Calculations with HSE06 in VASP were carried out for 9 films that contain lead. The table gives the resulting electron affinity and band gap. All calculations start from geometries relaxed with PBE.

```
crystal            crystal structure                     film  electron affinity (eV)  band gap (eV)
MgPbSeS(11-20)                   R3m                    8.1 Å                   3.037          2.669
PbS(110)                   rock salt                    4.2 Å                   2.830          2.494
SnPbTeS(11-20)                   R3m                    4.4 Å                   3.269          1.835
SnPbTe2(11-20)                  R-3m                    9.2 Å                   3.756          1.183
SnPb4Te4Se(100)                 Imm2                    9.1 Å                   3.684          1.165
SnPb2Te2Se(10-10)              P-3m1                   15.7 Å                   3.826          0.884
SnPbSe2(100)                  P4/nmm                    6.5 Å                   3.854          0.872
Pb6SeS5(100)                    C2/m                   19.2 Å                   3.876          0.847
YPb2BiP2S2(110)                    –  12 Å, Bi at the surface                   3.587          0.184
```

The electron affinity and the band gap tend to move in opposite directions: where the electron affinity is larger, the band gap is mostly smaller. The tendency does not hold for SnPb2Te2Se(10-10) and YPb2BiP2S2(110). Although the electron affinity of SnPb2Te2Se(10-10) is larger (3.826 eV, compared with 3.587 eV), its band gap of 0.884 eV is larger than the 0.184 eV of YPb2BiP2S2(110).